For this table we took 9 crystals that contain lead and ran PBEsol calculations in GPAW 26.7.0 to get their mean nearest-neighbour distance and formation energy. The mean atomic mass was simply worked out from each formula and was not part of the calculated results.

```
crystal             structure  mean atomic mass (u)  mean nearest-neighbour distance (Å)  formation energy (eV/atom)
SrSiGePbO6               Pmmm                    49                                 2.01                     -2.1154
SrPbO3       cubic perovskite                    69                                 2.29                     -1.6831
Pb2Sb3AsO12              P312                    58                                 2.01                     -1.4235
Tl2SnPbIBr5              Pmmm                   126                                 3.09                     -0.7891
Ni3Pb2S2                 R-3m                    94                                 2.34                     -0.3805
Ag2GePbS4                Aem2                    78                                 2.36                     -0.1981
NiPdPb                 P4/nmm                   124                                 2.68                     -0.0433
LiAlAuPb                F-43m                   110                                 2.96                     -0.0330
Si6SnPb                   R3m                    62                                 2.44                      0.2052
```

As a tendency rather than a strict rule, the crystals with the larger mean nearest-neighbour distances also had the higher mean atomic masses. Si6SnPb and Ni3Pb2S2 were among the cases that broke the trend. With 2.44 Å, Si6SnPb had a mean nearest-neighbour distance that was larger than the 2.34 Å of Ni3Pb2S2, and still its mean atomic mass of 62 u was lower than the 94 u of Ni3Pb2S2.